Poisson's ratio and elastic constant C12 computed for crystals that contain boron

10 crystals that contain boron were calculated with PET-OMAD-S in UPET. The table gives their Poisson's ratio and elastic constant C12.

| crystal | structure | Poisson's ratio | C12 (GPa) |
|---|---|---|---|
| BSbAsP | R3m | 0.3192 | 80.41 |
| InBSbN | R3m | 0.3045 | 61.52 |
| GaB2SbP2 | P3m1 | 0.2400 | 61.23 |
| NbMoB4 | P6/mmm | 0.2297 | 106.36 |
| B5Sb2P3 | R3m | 0.2132 | 69.64 |
| BPS4 | I-4 | 0.2071 | 7.53 |
| Sc2AlBN4 | P4/mmm | 0.1909 | 16.94 |
| TiNbB4 | P6/mmm | 0.1525 | 59.49 |
| YB2 | P6/mmm | 0.1518 | 50.48 |
| ZrB2 | P6/mmm | 0.1508 | 48.82 |

Crystals with a higher elastic constant C12 mostly have a higher Poisson's ratio as well. YB2 and BPS4 go against this: YB2 has the higher elastic constant C12 (50.48 GPa against 7.53 GPa), yet its Poisson's ratio is lower, 0.1518 against 0.2071.

Another case is NbMoB4 against InBSbN. The elastic constant C12 is 106.36 GPa for NbMoB4 and 61.52 GPa for InBSbN, so NbMoB4 has the higher elastic constant C12. Its Poisson's ratio, however, is lower, at 0.2297 compared with 0.3045 for InBSbN. Of all entries, NbMoB4 reaches the highest elastic constant C12 (106.36 GPa), while BPS4 has the lowest (7.53 GPa).